Calculated minimum direct gap and ionisation energy of films that contain silicon

We calculated the minimum direct gap and ionisation energy of 6 films that contain silicon with HSE06 in Quantum ESPRESSO, and the table summarizes the results. Before these calculations, the structures were relaxed with a different method, r2SCAN.

```
crystal,crystal structure,film,minimum direct gap (eV),ionisation energy (eV)
TiSiO4(010),Pmc2_1,15.3 Å,4.717,7.582
SiO2(001),rutile,6.7 Å,4.361,8.007
SiC(10-10),P6_3mc,"10.7 Å, H-capped",3.616,5.586
TiSi3C4(11-20),P3m1,7.8 Å,1.521,5.085
La3SiI5(001),P-1,9.1 Å,1.046,4.285
CrSi2(0001),P6_222,10.5 Å,0.452,4.211
```

- Of all the crystals listed, SiO2(001) has the highest ionisation energy, at 8.007 eV. The lowest value belongs to CrSi2(0001), at 4.211 eV.
- The minimum direct gap and the ionisation energy tend to go together in this table: a larger minimum direct gap usually comes with a higher ionisation energy.
- Compare TiSiO4(010) with SiO2(001). Although TiSiO4(010) has the larger minimum direct gap (4.717 eV versus 4.361 eV), its ionisation energy of 7.582 eV is lower than the 8.007 eV of SiO2(001).